Table of calculated volume per atom and density for crystals of two elements

For 6 crystals of two elements, the volume per atom and density were calculated with HSEsol using the unnamed code. The results are collected in the following table. Mean atomic masses are included for reference. They follow from the formula and are not outputs of the calculations.

| crystal | structure | mean atomic mass (u) | volume per atom (Å³) | density (g/cm³) |
|---|---|---|---|---|
| Cu3N | ReO3 type | 51 | 13.42 | 6.33 |
| Cu3P | ReO3 type | 55 | 20.57 | 4.47 |
| Cu3As | ReO3 type | 66 | 23.25 | 4.74 |
| CdS | rock salt | 72 | 19.57 | 6.13 |
| Nb3Ge | Pm-3n | 88 | 16.51 | 8.83 |
| Au3Pt2 | R-3m | 196 | 15.98 | 20.39 |

There is a general tendency for the volume per atom to be smaller in crystals with a higher density. The tendency does not hold for Cu3As and Cu3P: with 4.74 g/cm³ the density of Cu3As is higher than the 4.47 g/cm³ of Cu3P, while the volume per atom of Cu3As, 23.25 Å³, is larger than that of Cu3P, 20.57 Å³. Density is the mean atomic mass divided by the volume per atom. For Cu3As the mean atomic mass is 66 u, against 55 u for Cu3P, and this difference outweighs the larger volume per atom of Cu3As. The volume per atom increases monotonically in the series Cu3N 13.42 Å³, Cu3P 20.57 Å³, Cu3As 23.25 Å³, where only one element varies, down a group of the periodic table. No crystal in the table exceeds the volume per atom of Cu3As, which is 23.25 Å³, and none falls below that of Cu3N, which is 13.42 Å³.